**A table of c-axis Drude plasma energy, formation energy and mean nearest-neighbour distance for crystals that contain nitrogen**

The table gives calculated c-axis Drude plasma energy, formation energy and mean nearest-neighbour distance for 9 crystals that contain nitrogen. The calculations were done in the unnamed plane-wave code at the r2SCAN level.

```
crystal	c-axis Drude plasma energy (eV)	formation energy (eV/atom)	mean nearest-neighbour distance (Å)
Zr2TiN3 (P-3m1)	7.28	-1.903	2.223
ZrHfTiN3 (P3m1)	6.83	-1.899	2.205
Ti3CN2 (I4/mmm)	4.88	-1.679	2.116
Ti3C2N (P-3m1)	4.21	-1.382	2.133
AlMoN2 (P3m1)	3.61	-0.746	1.905
NbW2CN2 (P3m1)	3.49	-0.526	2.177
W3N2 (R-3m)	2.57	0.048	2.171
NbMo2CN2 (I4mm)	2.06	-0.414	2.087
HfTaNbN3 (I4mm)	1.41	-1.356	2.177
```

Zr2TiN3 comes out with the highest c-axis Drude plasma energy in the table, 7.28 eV, while HfTaNbN3 has the lowest, 1.41 eV. Crystals with a higher c-axis Drude plasma energy mostly have a lower formation energy.

One case that goes against this is NbW2CN2 compared with HfTaNbN3. With a c-axis Drude plasma energy of 3.49 eV against 1.41 eV, NbW2CN2 has the higher c-axis Drude plasma energy, but its formation energy of -0.526 eV/atom is higher than the -1.356 eV/atom of HfTaNbN3. On average, the c-axis Drude plasma energy is 5.80 eV for the 4 crystals that contain titanium and 2.63 eV for the rest.